Calculated with PBE in the unnamed code, the maximum atomic spin moment, lattice parameter a and formation energy of 6 crystals of space group I-4m2 that contain antimony are collected in the table below. Unlike the other columns, the mean atomic mass is taken from the formula rather than calculated.

```
crystal    mean atomic mass (u)  max. spin moment of an atom (μB)  a (Å)  formation energy (eV/atom)
MnAuSb                    124.6                               4.2  4.588                        0.04
MnPtSb                    123.9                               4.0  4.451                       -0.30
MnCuSb                     80.1                               3.9  4.319                        0.10
MnNiSb                     78.5                               3.7  4.209                       -0.14
FeSbO4                     40.3                               3.6  5.530                       -1.27
CaCoPdSb2                  89.8                               1.0  4.473                       -0.43
```

By and large, maximum atomic spin moment increases along with formation energy across these crystals. One exception: MnCuSb has the higher formation energy (0.10 eV/atom against 0.04 eV/atom for MnAuSb), yet its maximum atomic spin moment (3.9 μB) is smaller than that of MnAuSb (4.2 μB).